**Table of elastic constant C11, minimum optical phonon frequency and mean nearest-neighbour distance for crystals of space group P3m1 that contain phosphorus**

For 13 crystals of space group P3m1 that contain phosphorus, we calculated the elastic constant C11, minimum optical phonon frequency and mean nearest-neighbour distance with PET-OMat-S, using UPET 0.3.1, and gathered the results in the table.

```
crystal     C11 (GPa)  min. optical phonon at Γ (cm⁻¹)  mean nearest-neighbour distance (Å)
In3BSbP3        53.63                            28.65                                 2.45
Ga2InBi2P       54.18                            24.96                                 2.64
Ga5SbP6         89.62                            13.54                                 2.41
GaBSbP3         93.17                            46.12                                 2.21
GaInAsP         99.31                            49.71                                 2.46
AlGa2In3P6     117.95                            38.07                                 2.44
Al3Ga3SbP5     122.60                            41.60                                 2.41
Al3Ga2InP6     135.34                            44.52                                 2.40
Al3AsP2        143.82                            75.18                                 2.40
InB2AsP2       147.40                            74.63                                 2.11
Al8P3N5        197.49                            42.23                                 2.02
Al2B2PN3       290.74                           107.11                                 1.71
Ta2ReMoP4      298.69                            91.89                                 2.48
```

A higher minimum optical phonon frequency mostly comes with a higher elastic constant C11. The trend does not hold for GaBSbP3 and Al3Ga3SbP5. With 46.12 cm⁻¹ against 41.60 cm⁻¹, GaBSbP3 is the one whose minimum optical phonon frequency is higher, but its elastic constant C11 is lower (93.17 GPa against 122.60 GPa). Among the 7 crystals that contain gallium, the mean elastic constant C11 is 101.74 GPa. The remaining crystals average 188.63 GPa.